Calculated density of states near the Fermi level, band gap and elastic constant C13 of crystals that contain scandium

Table below has 14 crystals that contain scandium. Columns: density of states near the Fermi level, band gap and elastic constant C13. All values calculated with PBEsol in VASP 6.6.1.

| crystal | structure | DOS within 0.2 eV of the Fermi level (states/eV per atom) | band gap (eV) | C13 (GPa) |
|---|---|---|---|---|
| Sc6GaTe2 | P-62m | 1.2 | 0.000 | 49 |
| Sc2Fe | I4/mcm | 1.0 | 0.000 | 62 |
| ScCu2IN2 | P-6m2 | 0.8 | 0.000 | 60 |
| NaScCdHg | P4mm | 0.7 | 0.000 | 30 |
| ScZn2 | I4/mmm | 0.7 | 0.000 | 71 |
| ScV2BrN2 | P-6m2 | 0.7 | 0.000 | 99 |
| ScCo2Si2 | I4/mmm | 0.5 | 0.000 | 113 |
| Sc2AsSe | R-3m | 0.4 | 0.000 | 62 |
| ScAu2 | I4/mmm | 0.4 | 0.000 | 102 |
| Sc2GeS | R-3m | 0.3 | 0.000 | 68 |
| ScNbC2 | R-3m | 0.2 | 0.000 | 132 |
| MgScHC | P4/mmm | 0.1 | 0.000 | 34 |
| Sc2InBN4 | P4/mmm | 0.1 | 0.000 | 58 |
| YSc2N3 | I4/mmm | 0.0 | 0.000 | 94 |

The elastic constant C13 of ScNbC2 is the highest here, 132 GPa. That of NaScCdHg is the lowest, 30 GPa. Sorting by elastic constant C13 says little about density of states near the Fermi level here.